# Films with (110) faces that contain tantalum and their calculated surface energy and density of states near the Fermi level

Listed below are the surface energy and density of states near the Fermi level of 10 films with (110) faces that contain tantalum, as calculated in Quantum ESPRESSO 7.5 with PBEsol.

```
crystal          crystal structure    film  surface energy (J/m²)  DOS within 0.2 eV of the Fermi level (states/eV per atom)
Ta2W2Mo3(110)                 C2/m  13.1 Å                  3.561                                                       0.69
Ta(110)                        bcc   4.6 Å                  2.632                                                       1.49
Ta2N(110)                 I4_1/amd   6.2 Å                  3.265                                                       0.83
TaNbRu2(110)                P4/mmm   8.5 Å                  2.667                                                       0.98
TaNiSi(110)           half-Heusler   7.9 Å                  2.083                                                       0.41
Ta3Mo3N4(110)                 P4mm   6.4 Å                  2.391                                                       0.58
ZrTaC2(110)                 P4/mmm   6.8 Å                  1.694                                                       0.28
TaAlCo2(110)                P4/mmm   7.9 Å                  2.649                                                       1.02
TiTa2W2C5(110)              I4/mmm   8.8 Å                  1.633                                                       0.45
TiTaSi2Ge2(110)               F222   8.5 Å                  2.350                                                       0.62
```

The surface energy ranges from 1.633 J/m² for TiTa2W2C5(110) to 3.561 J/m² for Ta2W2Mo3(110). As a general tendency, rather than a rule, the crystals with a higher surface energy are also those with a higher density of states near the Fermi level. The tendency does not hold for Ta2W2Mo3(110) and Ta(110). The surface energy is 3.561 J/m² for Ta2W2Mo3(110) and 2.632 J/m² for Ta(110), but the density of states near the Fermi level of Ta2W2Mo3(110), 0.69 states/eV per atom, is lower than the 1.49 states/eV per atom of Ta(110). With values of 2.632 J/m² and 2.667 J/m², Ta(110) and TaNbRu2(110) are nearly alike in surface energy, whereas their density of states near the Fermi level of 1.49 states/eV per atom and 0.98 states/eV per atom sets them clearly apart.